Using GPAW and the HSE06@PBE method, we computed the ionisation energy, minimum direct gap and electron affinity for 12 films that contain carbon, and the table gathers them in one place. The atomic positions and cell shapes come from an earlier relaxation with PBE, a different method from the one used for the values themselves.

\begin{tabular}{lrrrrr}
\hline
crystal & crystal structure & film & ionisation energy (eV) & minimum direct gap (eV) & electron affinity (eV) \\
\hline
Cs2PdC2(11-20) & P-3m1 & 8.6 Å & 3.34 & 2.3 & 1.476 \\
Li3LaSeC(11-20) & P3m1 & 6.1 Å & 3.51 & 1.7 & 1.930 \\
SnC(110) & zinc blende & 3.6 Å, H-capped & 5.52 & 4.1 & 1.757 \\
KCaCO3F(11-20) & P-6m2 & 10.3 Å & 7.09 & 5.7 & 1.435 \\
Al2CS(11-20) & R3m & 6.9 Å & 5.38 & 2.0 & 3.390 \\
Li2CO3(001) & C2/c & 11.5 Å & 7.53 & 6.9 & 0.721 \\
SiC(110) & zinc blende & 10.8 Å, H-capped & 5.68 & 2.9 & 2.922 \\
CaPbB4C4(100) & I422 & 10.8 Å & 4.85 & 1.4 & 3.810 \\
ZrSiC2(10-10) & P6\_3mc & 8.8 Å & 4.64 & 1.3 & 3.385 \\
SiPbC2(11-20) & P3m1 & 6.8 Å & 5.19 & 0.8 & 4.423 \\
NbGaC2(10-10) & P6\_3mc & 5.9 Å & 3.60 & 0.6 & 3.021 \\
NaLiC2(100) & Imm2 & 6.1 Å & 5.85 & 4.5 & 1.402 \\
\hline
\end{tabular}

The minimum direct gap ranges from 0.6 eV for NbGaC2(10-10) up to 6.9 eV for Li2CO3(001). Crystals with a larger minimum direct gap tend to have a smaller electron affinity. The tendency does not hold everywhere. Compared with NbGaC2(10-10), CaPbB4C4(100) has a larger minimum direct gap (1.4 eV against 0.6 eV) but a larger electron affinity (3.810 eV against 3.021 eV). On average, the minimum direct gap is 4.4 eV for the 3 crystals that contain lithium and 2.3 eV for the remaining ones.